Maximum zone-centre phonon frequency without LO shift and density of states near the Fermi level of crystals that contain arsenic

Listed here are 12 crystals that contain arsenic together with their maximum zone-centre phonon frequency without LO shift and density of states near the Fermi level. The calculations used LDA as implemented in VASP 6.6.1.

| crystal | max. phonon at Γ, no LO shift (cm⁻¹) | DOS within 0.2 eV of the Fermi level (states/eV per atom) |
|---|---|---|
| InBAs2 (R3m) | 632.2 | 0.129 |
| AlSbAsP (R3m) | 475.0 | 0.139 |
| CuGeAs (half-Heusler) | 161.0 | 0.222 |
| Be2CuAs2 (P-3m1) | 465.5 | 0.276 |
| InPt2As (Pmn2_1) | 245.7 | 0.289 |
| AuSiAs (half-Heusler) | 181.7 | 0.292 |
| LaPd2As2 (I4/mmm) | 246.7 | 0.312 |
| GaNiAs (half-Heusler) | 205.3 | 0.319 |
| PtGeAs (half-Heusler) | 169.1 | 0.449 |
| FeSiAs (half-Heusler) | 292.6 | 0.677 |
| NaTiAsCl (R3m) | 305.0 | 0.679 |
| FeAs (zinc blende) | 344.9 | 0.816 |

Across these crystals, knowing the maximum zone-centre phonon frequency without LO shift says little about the density of states near the Fermi level.